## Effective hole mass and band gap of crystals with the wurtzite structure

Calculated with LDA (VWN) in FLEUR, the effective hole mass and band gap of 7 crystals with the wurtzite structure are summarized in the following table. The crystal structures used here had previously been relaxed with PBEsol.

| crystal | hole mass (mₑ) | band gap (eV) |
|---|---|---|
| BeO | 1.0 | 7.6 |
| AlN | 0.7 | 4.2 |
| BeS | 0.6 | 3.4 |
| BeSe | 0.4 | 3.1 |
| MgTe | 0.4 | 2.3 |
| GaN | 0.4 | 1.9 |
| BeTe | 0.3 | 2.2 |

Among the crystals listed, the largest band gap is found for BeO, at 7.6 eV, while GaN has the smallest, at 1.9 eV. A larger effective hole mass is, for most entries, accompanied by a larger band gap. For GaN and BeTe, the trend does not hold: the effective hole mass is 0.4 mₑ for GaN and 0.3 mₑ for BeTe, whereas the band gap is 1.9 eV and 2.2 eV, respectively, so the band gap of GaN is smaller. Calculations with LDA (VWN) usually underestimate band gaps relative to measurement.